Calculated values of the density of states near the Fermi level, density and lattice parameter a follow for 9 crystals of space group Pm-3n. The method is PBE, and the program is GPAW 26.7.0.

```
crystal  DOS within 0.2 eV of the Fermi level (states/eV per atom)  density (g/cm³)  a (Å)
MoGe3                                                          0.6            8.006   5.07
Nb3Ir                                                          0.7           11.410   5.16
AgMo3                                                          0.8           10.279   5.04
Cr3Ge                                                          0.8            7.877   4.58
Ti3Pt                                                          1.3            8.761   5.04
V3Pb                                                           1.4            9.417   5.03
Ta3Au                                                          1.4           17.040   5.24
Nb3Au                                                          1.5           11.015   5.23
V3Ga                                                           1.8            6.691   4.80
```

The density ranges from 6.691 g/cm³ for V3Ga to 17.040 g/cm³ for Ta3Au. A larger lattice parameter a generally goes with a higher density. MoGe3 and V3Pb run against this tendency. MoGe3 has the larger lattice parameter a, 5.07 Å against 5.03 Å, but its density, 8.006 g/cm³, is lower than the 9.417 g/cm³ of V3Pb. Ta3Au and Nb3Au have nearly the same lattice parameter a (5.24 Å and 5.23 Å) but clearly different values of density (17.040 g/cm³ and 11.015 g/cm³).

The volumes from PBE usually lie slightly above measured values, so the densities lie slightly below them.